## Density and volume per atom of crystals of space group Fmmm

Here we turn to 8 crystals of space group Fmmm. Their density and volume per atom, as calculated with r2SCAN in the unnamed plane-wave code, are listed in the table that follows. Unlike the other columns, the mean atomic mass is not calculated but simply read off from the formula.

```
crystal  density (g/cm³)  volume per atom (Å³)  mean atomic mass (u)
Sc                 2.949                  25.3                  45.0
Cu                 8.768                  12.0                  63.5
Se                 4.641                  28.3                  79.0
Nb                 8.243                  18.7                  92.9
In                 6.912                  27.6                 114.8
Sb                 7.514                  26.9                 121.8
Te                 6.295                  33.7                 127.6
Tl                10.872                  31.2                 204.4
```

The volume per atom is largest for Te, where it reaches 33.7 Å³, and smallest for Cu, where it comes to 12.0 Å³. On the whole, crystals with a higher mean atomic mass also tend to have a larger volume per atom, although the trend is not without exceptions. Sb is one case that doesn't fit. Its mean atomic mass of 121.8 u is higher than the 79.0 u of Se. Its volume per atom of 26.9 Å³ is smaller than the 28.3 Å³ of Se.